Below are lattice parameter a, minimum direct gap and Young's modulus for 12 crystals with the half-Heusler structure. Every value comes from PBEsol calculations done in VASP.

| crystal | a (Å) | minimum direct gap (eV) | Young's modulus (GPa) |
|---|---|---|---|
| TaIrSn | 6.1662 | 1.5 | 213 |
| LiMgAs | 6.1532 | 1.7 | 89 |
| HfGaAu | 6.1815 | 0.9 | 148 |
| NaSrAs | 7.1452 | 1.5 | 44 |
| TaRuP | 5.7950 | 1.6 | 193 |
| NbTlPt | 6.2481 | 0.7 | 148 |
| TiIrAs | 5.8750 | 0.9 | 178 |
| CaMgGe | 6.7122 | 1.1 | 75 |
| LaPtSb | 6.7629 | 0.3 | 89 |
| NbGaPt | 5.9932 | 0.5 | 191 |
| TaGaPt | 5.9927 | 1.0 | 201 |
| CePdSn | 6.6226 | 0.2 | 93 |

Crystals with a larger lattice parameter a tend to have a lower Young's modulus, though not in every case. An exception is TaIrSn against TiIrAs. Its lattice parameter a is larger (6.1662 Å against 5.8750 Å), yet its Young's modulus is higher (213 GPa against 178 GPa).

Also off the trend are NbTlPt and LiMgAs. The lattice parameter a of NbTlPt is larger (6.2481 Å against 6.1532 Å), while its Young's modulus is higher than that of LiMgAs (148 GPa against 89 GPa). Among the 3 crystals that contain tantalum, the mean Young's modulus comes to 202 GPa, while the others have a mean of 117 GPa.